**Calculated density and effective electron mass for crystals that contain cadmium**

This entry collects density and effective electron mass for 12 crystals that contain cadmium. None of the values is measured: I calculated all of them in SIESTA 5.4.2 with PBEsol+D3.

```
crystal      structure  density (g/cm³)  electron mass (mₑ)
Mg4CdSe4S         Imm2            3.626               0.188
MgCd2S3           P3m1            4.038               0.167
Ca2MgCdI2N2       Cmm2            4.125               0.269
MgCd3Se2S2        P3m1            4.831               0.121
MgCd2Se3          P3m1            4.979               0.104
Zn3CdSe2S2        Cmm2            5.034               0.128
Cd6SeS5           P31m            5.114               0.121
MgCd2Te3          P3m1            5.261               0.097
Cd2PbS3          I-4m2            5.404               0.276
Cd3Te2S          I-4m2            5.875               0.075
ZnCd2Te3            Pm            5.914               0.072
Cd5Te4Se           I-4            5.951               0.063
```

I see a general tendency for the effective electron mass to be smaller in crystals whose density is higher. Cd2PbS3 has a higher density than MgCd3Se2S2 (5.404 g/cm³ against 4.831 g/cm³), yet its effective electron mass is larger: 0.276 mₑ against 0.121 mₑ.